# Data set on crystals that contain magnesium, with band gap, formation energy and mean nearest-neighbour distance

For 14 crystals that contain magnesium, band gap, formation energy and mean nearest-neighbour distance were calculated with PBEsol in SIESTA and are given in the table. Unlike the other columns, the mean atomic mass followed directly from the formula.

```json
[
  {"crystal": "KMgSb (P4/nmm)", "band gap (eV)": 1.36, "mean atomic mass (u)": 61.7, "formation energy (eV/atom)": -0.64, "mean nearest-neighbour distance (Å)": 3.1434},
  {"crystal": "Na2MgPb (P6_3/mmc)", "band gap (eV)": 0.00, "mean atomic mass (u)": 69.4, "formation energy (eV/atom)": -0.15, "mean nearest-neighbour distance (Å)": 3.1350},
  {"crystal": "Li4Mg3Bi (Im-3m)", "band gap (eV)": 0.00, "mean atomic mass (u)": 38.7, "formation energy (eV/atom)": -0.22, "mean nearest-neighbour distance (Å)": 2.9676},
  {"crystal": "Li2MgIn (Heusler)", "band gap (eV)": 0.00, "mean atomic mass (u)": 38.3, "formation energy (eV/atom)": -0.26, "mean nearest-neighbour distance (Å)": 2.8828},
  {"crystal": "MgAuSn (half-Heusler)", "band gap (eV)": 0.00, "mean atomic mass (u)": 113.3, "formation energy (eV/atom)": -0.41, "mean nearest-neighbour distance (Å)": 2.7963},
  {"crystal": "MgTaPt2 (P4/mmm)", "band gap (eV)": 0.00, "mean atomic mass (u)": 148.9, "formation energy (eV/atom)": -0.76, "mean nearest-neighbour distance (Å)": 2.7724},
  {"crystal": "Mg3PtTe2Se2 (Pmmm)", "band gap (eV)": 0.00, "mean atomic mass (u)": 85.1, "formation energy (eV/atom)": -0.65, "mean nearest-neighbour distance (Å)": 2.7591},
  {"crystal": "MgMnTe2 (R3m)", "band gap (eV)": 0.64, "mean atomic mass (u)": 83.6, "formation energy (eV/atom)": -0.32, "mean nearest-neighbour distance (Å)": 2.7299},
  {"crystal": "LuMgNO (P4/mmm)", "band gap (eV)": 0.69, "mean atomic mass (u)": 57.3, "formation energy (eV/atom)": -2.40, "mean nearest-neighbour distance (Å)": 2.2353},
  {"crystal": "MgNi3C (Pm-3m)", "band gap (eV)": 0.00, "mean atomic mass (u)": 42.5, "formation energy (eV/atom)": -0.16, "mean nearest-neighbour distance (Å)": 2.0472},
  {"crystal": "MgGa4CdO8 (F-43m)", "band gap (eV)": 2.20, "mean atomic mass (u)": 38.8, "formation energy (eV/atom)": -2.00, "mean nearest-neighbour distance (Å)": 2.0204},
  {"crystal": "MgHf2O5 (Cmcm)", "band gap (eV)": 4.85, "mean atomic mass (u)": 57.7, "formation energy (eV/atom)": -3.45, "mean nearest-neighbour distance (Å)": 2.0130},
  {"crystal": "MgCo2O3 (Imm2)", "band gap (eV)": 0.00, "mean atomic mass (u)": 31.7, "formation energy (eV/atom)": -1.31, "mean nearest-neighbour distance (Å)": 1.9314},
  {"crystal": "MgGeO3 (C2/m)", "band gap (eV)": 2.50, "mean atomic mass (u)": 29.0, "formation energy (eV/atom)": -2.16, "mean nearest-neighbour distance (Å)": 1.8231}
]
```

In formation energy, the table spanned −3.45 eV/atom (MgHf2O5) to −0.15 eV/atom (Na2MgPb). A tendency showed between band gap and formation energy: as one rose, the other mostly fell. MgMnTe2 and MgCo2O3 did not fit the tendency. MgMnTe2 had the larger band gap, 0.64 eV against 0.00 eV, and still the higher formation energy, −0.32 eV/atom against −1.31 eV/atom. A mean formation energy of −2.26 eV/atom was found for the 5 crystals that contain oxygen, and of −0.40 eV/atom for the others.